Films with (010) faces that contain oxygen: electron affinity, minimum direct gap and ionisation energy

Below are 9 films with (010) faces that contain oxygen. For each, electron affinity, minimum direct gap and ionisation energy were calculated with PBE, using SIESTA. The crystal structures were relaxed beforehand with PBEsol, a different method.

```
crystal           crystal structure    film  electron affinity (eV)  minimum direct gap (eV)  ionisation energy (eV)
SiGeO4(010)                    Cmmm  12.3 Å                     5.5                    2.271                    7.76
BaSrZn2S2O2(010)               Amm2   5.8 Å                     2.1                    2.287                    4.35
ZrHfO4(010)                  P2_1/m   5.4 Å                     2.1                    2.889                    4.96
LaTaO4(010)                  Cmc2_1  14.7 Å                     2.8                    3.324                    6.08
La3YO6(010)                      Cm   5.8 Å                     0.5                    3.111                    3.56
YTaO4(010)                     P2/c  10.8 Å                     3.3                    4.208                    7.40
Ga2SiGeO7(010)                   Cm  12.4 Å                     4.8                    2.872                    7.47
Ta2O5(010)                     Pmmn   6.5 Å                     3.6                    2.907                    5.41
TaAlO4(010)                    Pbcn   5.6 Å                     3.0                    4.451                    7.46
```

Sorted by electron affinity, the crystals show a mostly rising ionisation energy. A crystal with a larger electron affinity usually has a higher ionisation energy. Compare Ta2O5(010) and TaAlO4(010). For Ta2O5(010), the electron affinity is 3.6 eV, for TaAlO4(010) it is 3.0 eV. So the electron affinity of Ta2O5(010) is larger. But the ionisation energy of Ta2O5(010), 5.41 eV, is lower than that of TaAlO4(010), 7.46 eV. The ionisation energy is highest for SiGeO4(010) (7.76 eV) and lowest for La3YO6(010) (3.56 eV).